Crystals that contain boron compared by electronic permittivity and maximum zone-centre phonon frequency without LO shift

Here we compare electronic permittivity and maximum zone-centre phonon frequency without LO shift for 13 crystals that contain boron. The values come from calculations with PBEsol, run in VASP. One column is different. The mean atomic mass comes from the formula, not from the calculations.

```
crystal	mean atomic mass (u)	electronic relative permittivity	max. phonon at Γ, no LO shift (cm⁻¹)
AlBP2 (R3m)	24.9	10.0	706
B2AsP (P3m1)	31.9	9.5	761
BBiO4 (I-4)	47.3	5.7	916
LiSiBO4 (I-4)	15.7	2.8	976
ScBN2 (R3m)	20.9	7.9	978
AlIn2B3N6 (P31m)	31.1	6.4	1096
ScAlB2N4 (P3m1)	18.7	6.5	1145
ScBO3 (R-3c)	20.8	4.0	1216
InBO3 (R-3c)	34.7	3.7	1222
AlB5N6 (P3m1)	13.8	4.8	1245
Li3BN2 (I4_1/amd)	9.9	3.9	1726
Sr2BBrN2 (R-3m)	49.0	3.7	1729
Sr2BN2Cl (R-3m)	41.6	3.5	1736
```

Look at electronic permittivity and maximum zone-centre phonon frequency without LO shift side by side. A higher electronic permittivity usually comes with a lower maximum zone-centre phonon frequency without LO shift. AlB5N6 goes against this. Its electronic permittivity is higher than that of LiSiBO4, 4.8 against 2.8. Yet its maximum zone-centre phonon frequency without LO shift is higher: 1245 cm⁻¹ against 976 cm⁻¹. Of the crystals listed, 4 contain oxygen. On average their electronic permittivity is 4.0, against 6.2 for the rest. Of all the crystals here, AlBP2 has the highest electronic permittivity. Its value is 10.0. The lowest electronic permittivity is that of LiSiBO4, 2.8.